## Calculated gap between filled and empty levels and defect formation energy for point defects in crystals that contain zirconium

For 10 point defects in crystals that contain zirconium, the gap between filled and empty levels and defect formation energy given below were calculated with PBEsol using Quantum ESPRESSO 7.5.

| crystal | crystal structure | defect | gap between filled and empty levels (eV) | defect formation energy (eV) |
|---|---|---|---|---|
| ZrSi2Ge3N8 | R-3m | N vacancy (next to 1 Si), cell of 27 atoms | 0.00 | 2.1 |
| ZrCdN2 | R-3m | Cd vacancy, cell of 27 atoms | 0.00 | 2.3 |
| ZrCoSb | half-Heusler | Co-on-Sb antisite, cell of 24 atoms | 0.00 | 4.6 |
| ZrTaS4 | – | S-on-Ta antisite, sheet, cell of 36 atoms | 0.00 | 4.5 |
| BaZr2PbO6 | Amm2 | Pb interstitial, cell of 31 atoms | 0.19 | 5.4 |
| Ba2ZrSnO6 | P4/mmm | O vacancy (next to 2 Sn), cell of 29 atoms | 0.67 | 4.4 |
| ZrTi2Pb3O9 | Cm | Ti vacancy (6-fold site), cell of 29 atoms | 0.73 | 12.1 |
| ZrSiC2 | R3m | C-on-Si antisite, cell of 28 atoms | 0.82 | 5.0 |
| ZrTi3O8 | Cm | Zr-on-Ti antisite (site 2 of 3), cell of 36 atoms | 2.44 | -1.0 |
| ZrHfO4 | P2_1 | Zr-on-Hf antisite, cell of 24 atoms | 3.98 | 0.3 |

Sorting the crystals by defect formation energy gives no clear pattern in their gap between filled and empty levels.

Each defect energy is for a neutral defect, with the pure elements as the source and sink of atoms.